### Crystals that contain cadmium, calculated density and band gap

We calculated density and band gap for 10 crystals that contain cadmium with LDA, using Quantum ESPRESSO 7.5. The table gives the results.

| crystal | structure | density (g/cm³) | band gap (eV) |
|---|---|---|---|
| Cd4Pt | Ccce | 9.7 | 0.000 |
| CaCdAsCl | P-6m2 | 4.1 | 0.000 |
| CdCuF4 | P4/mmm | 6.3 | 0.000 |
| MgCdNi4O8 | F-43m | 5.9 | 0.000 |
| CaCdAsBr | P-6m2 | 4.5 | 0.000 |
| BeCdNCl | P3m1 | 4.3 | 0.498 |
| CdGeP2 | I-42d | 4.8 | 0.838 |
| Zn3CdSe4 | P-4m2 | 5.7 | 0.910 |
| ZnCd6S7 | I-4m2 | 4.9 | 0.981 |
| ZnCd2S3 | I-4m2 | 4.8 | 1.149 |

No clear link between the band gap and the density appears here. Of the crystals listed, Cd4Pt has the highest density (9.7 g/cm³) and CaCdAsCl the lowest density (4.1 g/cm³).

Band gaps calculated with LDA are usually smaller than measured ones. Calculations of this kind do not show whether all of these crystals can be made, and some exist only on paper.